Crystals that contain phosphorus: elastic constant C33, volume per atom and elastic constant C12

We calculated the elastic constant C33, volume per atom and elastic constant C12 of 18 crystals that contain phosphorus with PET-OMat-S, using UPET. The values are collected below.

```
crystal     structure  C33 (GPa)  volume per atom (Å³)  C12 (GPa)
Mg4PbSb2P2     P4/mmm       50.2                 27.60      27.23
NaGe2BiP4         I-4       33.5                 24.33      44.06
Mn3Ni3AsP2      P-62m      157.9                 12.08      79.32
In4Sb2AsP         R3m       81.6                 32.21      29.44
Hf3P2S3         P-62m      152.2                 19.57     111.39
Li2InPTe       P4/mmm       63.1                 21.95      66.23
Ga2InBi2P        P3m1       72.7                 31.22      26.51
NbMnP2          P-3m1      349.8                 14.73      67.34
Ca2PH            P3m1       35.1                 24.69      28.95
Al7As3P4          R3m      150.3                 21.97      46.01
Li5MoP2N       P4/mmm      306.7                 12.52      59.39
TaP           WC type      439.3                 15.94     123.21
Al2BAs2P         P3m1      192.0                 19.50      45.60
CsTi2PC          P4mm       64.1                 25.05      63.51
Na3P         P6_3/mmc       56.6                 23.64      18.94
Ta5P6        P6_3/mcm      138.3                 16.76      68.14
BeAl2SiP4       I-42m      145.7                 18.87      56.00
NiAgPI            R3m      131.5                 21.07      44.11
```

- Across the table the elastic constant C12 ranges from 18.94 GPa for Na3P to 123.21 GPa for TaP.
- Sorting by elastic constant C12 roughly reverses the order by volume per atom: a higher elastic constant C12 mostly goes with a smaller volume per atom.
- The tendency does not hold for Hf3P2S3 and Li5MoP2N. With an elastic constant C12 of 111.39 GPa against 59.39 GPa, Hf3P2S3 still has a volume per atom of 19.57 Å³, which is larger than the 12.52 Å³ of Li5MoP2N.

Calculations of this kind do not show whether all of these crystals can be made. Some exist only on paper.